Values of maximum zone-centre phonon frequency without LO shift and density across crystals that contain selenium

We report the calculated maximum zone-centre phonon frequency without LO shift and density of 10 crystals that contain selenium. All values come from PBEsol runs in VASP.

| crystal | structure | max. phonon at Γ, no LO shift (cm⁻¹) | density (g/cm³) |
|---|---|---|---|
| CoSe2 | Pa-3 | 266 | 7.7 |
| MgPb2TeSe2 | P-3m1 | 211 | 7.3 |
| InAgSe2 | P-4m2 | 202 | 5.8 |
| Zn3PbSe2S2 | Cmm2 | 325 | 5.6 |
| BaTeSe | Fmmm | 232 | 5.5 |
| ZrSeS | P2_13 | 285 | 5.2 |
| Mg4Hg2Te3Se3 | P3m1 | 305 | 5.1 |
| Ga2SeS | Pmn2_1 | 366 | 4.4 |
| LiBSe2 | Cm | 801 | 3.8 |
| NaPTeSe | P3m1 | 382 | 3.5 |

Crystals with a higher maximum zone-centre phonon frequency without LO shift tend to have a lower density. The trend does not hold for CoSe2 and InAgSe2. Although the maximum zone-centre phonon frequency without LO shift of CoSe2 is higher (266 cm⁻¹ versus 202 cm⁻¹), its density, 7.7 g/cm³, is higher than that of InAgSe2, 5.8 g/cm³. With 801 cm⁻¹, LiBSe2 shows the highest maximum zone-centre phonon frequency without LO shift. InAgSe2 shows the lowest, with 202 cm⁻¹.